## Crystals of space group C2 that contain nitrogen: volume per atom, lattice parameter c and lattice parameter b

This table summarizes volume per atom, lattice parameter c and lattice parameter b of 6 crystals of space group C2 that contain nitrogen, as computed at the PBEsol level with CP2K 2026.2.

```
crystal      volume per atom (Å³)  c (Å)   b (Å)
CsRbRe2N4F4                 18.03  6.343  7.9787
Ta2Nb4CN2                   13.43  4.940  9.2096
Ge3Sn3N8                    13.16  7.021  7.2576
SiGe3Sn2N8                  12.37  7.071  6.9656
Si2Ge3SnN8                  11.53  6.728  6.9328
Si3Ge3N8                    10.62  6.609  6.6810
```

Where the lattice parameter b is larger, the volume per atom is usually larger too. Compared with CsRbRe2N4F4, Ta2Nb4CN2 has a larger lattice parameter b (9.2096 Å versus 7.9787 Å) and yet a smaller volume per atom (13.43 Å³ versus 18.03 Å³).